**Shear modulus and mean nearest-neighbour distance across a set of crystals of space group Pm**

In UPET, with PET-MAD-S 1.6+D3(BJ), the shear modulus and mean nearest-neighbour distance were calculated for 9 crystals of space group Pm, and the table reports the results.

```
crystal	shear modulus (GPa)	mean nearest-neighbour distance (Å)
Si4GeSnN8	91	1.76
YSc4AlN6	142	2.17
Mo4TeSeS6	38	2.44
PtSnSe2S2	26	2.47
AlIn5P6	32	2.48
Al3Ga2In5As10	32	2.50
Sn4SeS7	22	2.58
In8Te2Se3S3	14	2.61
Sb4Te2Se3S	19	2.79
```

- Among these crystals, Sb4Te2Se3S has the largest mean nearest-neighbour distance, at 2.79 Å, while Si4GeSnN8 has the smallest, at 1.76 Å.
- Where the shear modulus is higher, the mean nearest-neighbour distance is usually smaller.
- With a shear modulus of 32 GPa, Al3Ga2In5As10 exceeds PtSnSe2S2 (26 GPa) in this respect, yet the mean nearest-neighbour distance of Al3Ga2In5As10, 2.50 Å, is larger than that of PtSnSe2S2, 2.47 Å.